### Films with (10-10) faces: density of states near the Fermi level, surface energy and mean nearest-neighbour distance

Calculated density of states near the Fermi level, surface energy and mean nearest-neighbour distance are tabulated for 18 films with (10-10) faces. Calculations were done with PBE in VASP.

| crystal | crystal structure | film | DOS within 0.2 eV of the Fermi level (states/eV per atom) | surface energy (J/m²) | mean nearest-neighbour distance (Å) |
|---|---|---|---|---|---|
| CoRh(10-10) | NiAs type | 6.9 Å | 1.4 | 1.9 | 2.52 |
| TiNbC2(10-10) | R-3m | 3.6 Å | 0.4 | 2.8 | 2.06 |
| Ni(10-10) | hcp | 6.5 Å | 2.0 | 2.0 | 2.42 |
| Ir(10-10) | hcp | 7.1 Å | 1.4 | 2.2 | 2.65 |
| PtSb(10-10) | NiAs type | 14.6 Å | 0.5 | 0.6 | 2.75 |
| NiPtTe2(10-10) | P-3m1 | 10.8 Å | 0.6 | 0.4 | 2.68 |
| InCd3(10-10) | R-3m | 3.9 Å | 0.6 | 0.4 | 3.06 |
| Ni2Ge3(10-10) | P-3m1 | 10.5 Å | 0.5 | 0.9 | 2.39 |
| Co2Pd(10-10) | CdI2 type | 6.8 Å | 1.1 | 1.9 | 2.43 |
| Al5Mo(10-10) | P6_322 | 12.8 Å | 0.4 | 1.9 | 2.70 |
| HfNi2Sb(10-10) | P6_3/mmc | 7.3 Å | 0.6 | 1.9 | 2.45 |
| Co(10-10) | hcp | 8.6 Å | 1.0 | 2.3 | 2.44 |
| Al(10-10) | P6_3/mmc | 9.9 Å | 0.4 | 0.9 | 2.83 |
| Mg3Cd(10-10) | P6_3/mmc | 10.9 Å | 0.3 | 0.6 | 3.08 |
| WC(10-10) | NiAs type | 10.1 Å | 0.3 | 2.5 | 2.17 |
| Ti2CN(10-10) | R-3m | 5.2 Å | 0.7 | 3.5 | 1.95 |
| NiRu(10-10) | R-3m | 6.1 Å | 1.8 | 2.5 | 2.50 |
| PtSb2(10-10) | P-3m1 | 10.4 Å | 0.5 | 0.6 | 2.65 |

Where the mean nearest-neighbour distance is larger, the surface energy is usually lower. Against this trend, the surface energy of Ir(10-10) (2.2 J/m²) is higher than that of Ni2Ge3(10-10) (0.9 J/m²), even though the mean nearest-neighbour distance of Ir(10-10) (2.65 Å) is larger than that of Ni2Ge3(10-10) (2.39 Å). The largest mean nearest-neighbour distance is found for Mg3Cd(10-10) (3.08 Å), the smallest for Ti2CN(10-10) (1.95 Å).